### Calculated distance to the site's neighbours, change in volume per atom, maximum atomic spin moment and maximum gap near the Fermi level for point defects in crystals that contain sodium

What you see in the table are the distance to the site's neighbours, change in volume per atom, maximum atomic spin moment and maximum gap near the Fermi level of 17 point defects in crystals that contain sodium, calculated with PBE using Quantum ESPRESSO.

```
crystal       crystal structure                                                                defect  mean distance to neighbours (Å)  change in volume (%)  max. spin moment of an atom (μB)  max. gap near the Fermi level (eV)
NaNO3                       R32                                            Si-doped, cell of 45 atoms                            1.576                 2.498                              0.13                               2.815
Na2ScPCO7                P2_1/m                                            Ge-doped, cell of 48 atoms                            1.767                 0.580                              0.07                               4.528
NaYZnN2                    I4mm                                            Al-doped, cell of 25 atoms                            1.779                 0.138                              0.06                               0.533
KNaGeF6                   F-43m                                                               16.7% O                            1.864                 1.999                              0.76                               3.374
NaLiSi2Ge2N6                 Cm                                                               8.33% C                            1.875                 1.333                              0.41                               2.094
Na2CuAgO4                   P-1                                             N-doped, cell of 24 atoms                            1.918                 0.726                              0.58                               0.688
NaNbO3                      R3c                                                               16.7% N                            2.029                 1.947                              0.58                               0.989
NaBiF4                     R-3m                                             O-doped, cell of 24 atoms                            2.052                -0.227                              0.52                               3.120
NaS                    P6_3/mmc                                             P-doped, cell of 32 atoms                            2.159                 0.640                              0.22                               0.574
NaAlO2                     R-3m  Cd-doped, +1.2% biaxial strain in the (0001) plane, cell of 28 atoms                            2.189                 1.327                              0.12                               3.577
NaCoO2                     R-3m                                                              7.14% Cl                            2.231                 5.326                              0.27                               0.605
NaLiNb2O6                    R3                                            Hg-doped, cell of 40 atoms                            2.635                 4.242                              0.24                               2.082
KNaLi2Se2                  P4mm                          25% P, +1% biaxial strain in the (001) plane                            2.649                -0.038                              0.41                               1.512
Cs2NaYF6                  Fm-3m                                                               16.7% S                            2.769                13.006                              0.68                               3.829
KNaTiF6                   F-43m                                            Ba-doped, cell of 36 atoms                            2.885                 0.413                              0.18                               4.887
Na4Br3Cl                  Pm-3m                                                              8.33% Te                            3.125                 2.324                              0.49                               2.774
NaBr                  rock salt                                            Te-doped, cell of 32 atoms                            3.146                 2.016                              0.50                               2.868
```

The distance to the site's neighbours and the maximum atomic spin moment seem unrelated for these crystals, at least in any way the table makes clear. Averaged over the 3 crystals that contain nitrogen, the distance to the site's neighbours is 1.743 Å. Over the remaining crystals it is 2.387 Å.